This table contains Debye temperature and elastic constant C44 of 7 crystals with the cubic Laves structure that contain aluminium, computed at the r2SCAN level with VASP 6.6.1.

| crystal | elastic Debye temperature (K) | C44 (GPa) |
|---|---|---|
| ScAl2 | 635 | 74 |
| CaAl2 | 518 | 47 |
| YAl2 | 497 | 60 |
| LuAl2 | 405 | 66 |
| SrAl2 | 402 | 42 |
| LaAl2 | 377 | 45 |
| BaAl2 | 315 | 33 |

Where the elastic constant C44 is higher, the Debye temperature is usually higher too. An exception is seen for LuAl2 and CaAl2: LuAl2 has the higher elastic constant C44 of the two (66 GPa against 47 GPa), yet its Debye temperature is lower (405 K against 518 K). The elastic constant C44 decreases steadily down the group in the series ScAl2 74 GPa, YAl2 60 GPa, LaAl2 45 GPa, in which only one element is varied.